Calculated density of states near the Fermi level and defect formation energy of point defects in crystals that contain titanium

The table below lists the density of states near the Fermi level and defect formation energy of 13 point defects in crystals that contain titanium, all calculated with PBEsol in GPAW 26.7.0.

| crystal | crystal structure | defect | DOS within 0.4 eV of the Fermi level (states/eV per atom) | defect formation energy (eV) |
|---|---|---|---|---|
| TiN | rock salt | N interstitial, cell of 33 atoms | 0.380 | 8.66 |
| Hf3Ti4TaSi8 | Pm | Ta interstitial, cell of 33 atoms | 0.421 | 5.21 |
| TiC | rock salt | C interstitial, cell of 33 atoms | 0.185 | 4.79 |
| TiCu4As2P2 | P4/mmm | As-on-Ti antisite, cell of 36 atoms | 0.512 | 3.71 |
| Ti3TlC | Pm-3m | Tl vacancy, cell of 34 atoms | 0.831 | 3.61 |
| TiNbAl6 | C2/m | Al vacancy (next to 8 Al, 3 Nb and 1 Ti), cell of 23 atoms | 0.508 | 2.85 |
| TiNb2Al9 | C2/m | Nb vacancy, cell of 35 atoms | 0.302 | 2.62 |
| TiTaAl6 | Cmmm | Al-on-Ti antisite, cell of 32 atoms | 0.323 | 2.55 |
| Ti2SiGe | Pmmm | Ge vacancy, cell of 31 atoms | 0.715 | 2.28 |
| HfTiGa4 | I-4m2 | Hf-on-Ga antisite (next to 6 Ga, 2 Hf and 4 Ti), cell of 24 atoms | 0.450 | 1.15 |
| TiSn3Se4S4 | C2/m | S vacancy (next to 2 Sn and 1 Ti), cell of 23 atoms | 0.221 | 1.03 |
| TiNbSi4 | Amm2 | Si vacancy (site 1 of 4), cell of 29 atoms | 0.319 | −0.01 |
| Ti3NbSi4 | Pmmm | Ti-on-Nb antisite, +1% biaxial strain in the (001) plane, cell of 32 atoms | 0.624 | −0.32 |

If one sorts the table by defect formation energy, the density of states near the Fermi level shows no clear pattern along the list. The highest density of states near the Fermi level in the table belongs to the Tl vacancy in Ti3TlC (0.831 states/eV per atom), the lowest to the C interstitial in TiC (0.185 states/eV per atom). The defects are neutral, and their energies are for atoms exchanged with the pure elements.